We ran r2SCAN calculations in GPAW 26.7.0 for 14 crystals of space group P6/mmm. The table shows the resulting Fermi velocities. Note the difference: the mean atomic mass is not computed. It is fixed by the formula.

| crystal | mean atomic mass (u) | mean Fermi velocity (×10⁵ m/s) |
|---|---|---|
| LiZn2 | 46 | 10.3 |
| LiAu2 | 134 | 12.3 |
| SrSi2 | 48 | 6.5 |
| Hg | 201 | 10.5 |
| YSi2 | 48 | 7.3 |
| CaZn2 | 57 | 6.3 |
| BaLi2 | 50 | 4.8 |
| BaRu2 | 113 | 3.9 |
| Nb | 93 | 4.9 |
| LaZn2 | 90 | 3.3 |
| LaCd2 | 121 | 5.1 |
| LaHg2 | 180 | 5.2 |
| MoP2 | 53 | 5.9 |
| Si2Sn | 58 | 10.5 |

- Of all crystals in the table, LiAu2 has the highest Fermi velocity (12.3 ×10⁵ m/s). LaZn2 has the lowest Fermi velocity (3.3 ×10⁵ m/s).
- Fermi velocity and mean atomic mass seem unrelated in this set of crystals. Neither follows the other in a clear way.
- Of the crystals listed, 3 contain lanthanum. Their Fermi velocity averages 4.5 ×10⁵ m/s, against 7.6 ×10⁵ m/s for the others.
- The Fermi velocity of LiZn2 is 10.3 ×10⁵ m/s. That of Hg is 10.5 ×10⁵ m/s, almost the same. Still, their mean atomic mass values differ clearly: 46 u and 201 u.
- Going down a group gives this series: LaZn2 3.3 ×10⁵ m/s, LaCd2 5.1 ×10⁵ m/s, LaHg2 5.2 ×10⁵ m/s. The Fermi velocity grows with every step.